Each of the 9 crystals that contain iron below was calculated with PET-OMat-S in UPET, and the table gives the resulting maximum zone-centre phonon frequency without LO shift and elastic constant C11.

```
crystal      structure  max. phonon at Γ, no LO shift (cm⁻¹)  C11 (GPa)
Fe2Co3Pd3        P-4m2                                240.97      158.1
Ga2FeSe4         I-42m                                247.29       55.1
Fe5Co6CuPt2       P4mm                                277.09      236.5
CsFeNiAs2        I-4m2                                285.36       73.4
Sc2GaFe3      P6_3/mmc                                287.54      185.5
Cr3Fe3Ge2        P-6m2                                299.58      222.1
Fe2SnPbO6           R3                                622.47      239.1
Sc2AlFeO6          R-3                                663.03      338.6
Ti2AlFeO6          R-3                                671.68      249.6
```

The maximum zone-centre phonon frequency without LO shift ranges from 240.97 cm⁻¹ for Fe2Co3Pd3 up to 671.68 cm⁻¹ for Ti2AlFeO6. On the whole, the elastic constant C11 rises with the maximum zone-centre phonon frequency without LO shift: where the maximum zone-centre phonon frequency without LO shift is higher, the elastic constant C11 tends to be higher too.

One case against the tendency: Sc2GaFe3 has a maximum zone-centre phonon frequency without LO shift of 287.54 cm⁻¹ and Fe5Co6CuPt2 one of 277.09 cm⁻¹, but the elastic constant C11 of Sc2GaFe3 (185.5 GPa) is lower than that of Fe5Co6CuPt2 (236.5 GPa). Split by whether they contain oxygen, the crystals give mean maximum zone-centre phonon frequencies without LO shift of 652.39 cm⁻¹ (the 3 that do) and 272.97 cm⁻¹ (the rest).